# Density, volume per atom and minimum direct gap of crystals that contain tin

For this part of the report, 6 crystals that contain tin were calculated with MS-PBEl in VASP 6.6.1, and their density, volume per atom and minimum direct gap are given in the table. The mean atomic mass in the table was not a result of the calculations but followed directly from the formula of each crystal.

```
crystal  structure  density (g/cm³)  volume per atom (Å³)  mean atomic mass (u)  minimum direct gap (eV)
Ge3SnO8       Immm             6.24                10.302                 38.72                      1.5
AgSnBO4        I-4             5.19                13.770                 43.06                      1.2
Si3Sn          R3m             3.56                23.688                 50.74                      0.8
MgSnSe3        R-3             5.03                25.069                 75.99                      0.6
Hf3SnO8       Immm             8.63                12.540                 65.18                      3.1
TiSnO4       I-4m2             4.93                12.951                 38.43                      3.1
```

Crystals with a larger volume per atom tended to have a lower density. The trend was broken by AgSnBO4 and TiSnO4: although the volume per atom of AgSnBO4 (13.770 Å³) was larger than that of TiSnO4 (12.951 Å³), its density (5.19 g/cm³) was higher than that of TiSnO4 (4.93 g/cm³). The mean atomic mass explained why AgSnBO4 was denser than TiSnO4 despite taking up more volume per atom: it was 43.06 u for AgSnBO4 against 38.43 u for TiSnO4. Hf3SnO8 had the highest density of all the crystals, 8.63 g/cm³, whereas the density of Si3Sn was the lowest, 3.56 g/cm³.